Crystals that contain indium: band gaps

The table lists the band gaps of 10 crystals that contain indium, which we calculate with LDA in CP2K 2026.2. The structures come from a prior relaxation with r2SCAN. The formula alone fixes the mean atomic mass, so the calculations do not affect it.

```
crystal	mean atomic mass (u)	band gap (eV)
Ga7In (I4/mmm)	75.4	0.000
GaInTe2 (I222)	109.9	0.000
Al2In3As5 (Cm)	77.3	0.267
Al3In3Sb5As (Pmm2)	92.4	0.235
YInTeSe (Ima2)	102.6	0.145
In6Sb5P (Pmm2)	110.7	0.000
GaIn3P4 (P-43m)	67.3	0.523
Al2In2PN3 (Pmm2)	44.6	0.000
In6AsP5 (C222)	76.6	0.170
In7As5P2 (R3m)	88.6	0.000
```

Across the table, the band gap gives no clear guide to the mean atomic mass. The band gaps from LDA typically underestimate the measured ones.